# On the electron–phonon coupling constant and basal-plane Drude plasma energy of crystals that contain yttrium

What follows is a table of 13 crystals that contain yttrium together with their electron–phonon coupling constant and basal-plane Drude plasma energy. The values are not measured but calculated, using PBEsol as implemented in the unnamed code.

```
crystal  structure  electron–phonon coupling λ  basal-plane Drude plasma energy (eV)
YAl2Si2      P-3m1                        0.26                                 5.604
YNi2B2C     I4/mmm                        0.59                                 4.773
Li2YB2C     I4/mmm                        0.52                                 4.538
YNi2P2      I4/mmm                        0.25                                 4.004
Y3Zn2Pd     P4/mmm                        0.42                                 3.992
YIr2Si2     I4/mmm                        0.32                                 3.821
YTe        WC type                        0.56                                 3.743
Y3Zn2Cu     P4/mmm                        0.77                                 3.572
Y2Sc2O      P4/mmm                        0.47                                 3.449
Y3Mg2Zn      P-3m1                        0.53                                 3.213
Y3Mg2Al      P-3m1                        0.41                                 3.070
YTiSn       P4/nmm                        0.30                                 2.720
Y3Mg2In      P-3m1                        0.31                                 2.625
```

In this table the basal-plane Drude plasma energy does not follow the electron–phonon coupling constant in any evident manner. Among the 3 crystals that contain zinc, the electron–phonon coupling constant is 0.57 on average, while the remaining crystals give a mean of 0.40.